Crystals of space group Pnma that contain oxygen and their net spin moment per atom, band gap and volume per atom

The calculations used PBE in VASP and cover 11 crystals of space group Pnma that contain oxygen. For each, the table gives the net spin moment per atom, band gap and volume per atom.

```
crystal,net moment per atom (μB),band gap (eV),volume per atom (Å³)
GdScO3,1.400,3.186,12.80
LiMnPO4,0.714,2.159,11.05
YCrO3,0.600,1.165,11.16
MnO2,0.000,0.802,10.22
LiVAsO5,0.125,0.380,11.86
LiFePO4,0.571,0.340,10.63
MgRuO3,0.024,0.000,10.22
V2O3,0.632,0.000,9.44
LaVO3,0.400,0.000,12.23
BiFeO3,0.763,0.000,12.08
LaFeO3,0.657,0.000,11.86
```

For these crystals, knowing the band gap says little about the net spin moment per atom.